Calculated work function, density of states near the Fermi level and surface energy for films that contain copper

The following 9 films that contain copper were calculated with PBEsol in SIESTA. The table gives their work function, density of states near the Fermi level and surface energy.

```
crystal            crystal structure    film  work function (eV)  DOS within 0.2 eV of the Fermi level (states/eV per atom)  surface energy (J/m²)
Li4AlCu2Ag(11-20)               R-3m   6.4 Å               3.322                                                        0.4                   1.02
LaAl3Cu(100)                    I4mm   4.3 Å               3.680                                                        0.7                   1.53
Ti2CuAg(110)                    P4mm   4.5 Å               3.938                                                        1.2                   2.06
Al2CuAg2(010)                   Immm   3.9 Å               3.974                                                        0.5                   1.46
Ni2Cu2Ru(001)                   C2/m  12.2 Å               4.268                                                        1.1                   2.47
CoCu2Ru(11-20)                  P3m1   6.4 Å               4.347                                                        0.9                   2.72
Al2CoCu(100)                  Pmn2_1   4.1 Å               4.460                                                        0.6                   1.80
Al5Cu4Ag(010)                     Cm   8.2 Å               4.530                                                        0.3                   1.51
Ga2Cu(110)              antifluorite   8.1 Å               4.559                                                        0.4                   1.20
```

As a rule, the surface energy rises as the density of states near the Fermi level rises, although individual crystals deviate. One exception is Ti2CuAg(110) compared with CoCu2Ru(11-20). Its density of states near the Fermi level of 1.2 states/eV per atom exceeds the 0.9 states/eV per atom of CoCu2Ru(11-20), while its surface energy of 2.06 J/m² is lower than the 2.72 J/m² of CoCu2Ru(11-20).

Averaged over the 5 crystals that contain aluminium, the surface energy is 1.46 J/m². For the rest of the table the mean is 2.11 J/m². At 2.72 J/m², the surface energy of CoCu2Ru(11-20) is the highest in the set. The surface energy of Li4AlCu2Ag(11-20), 1.02 J/m², is the lowest.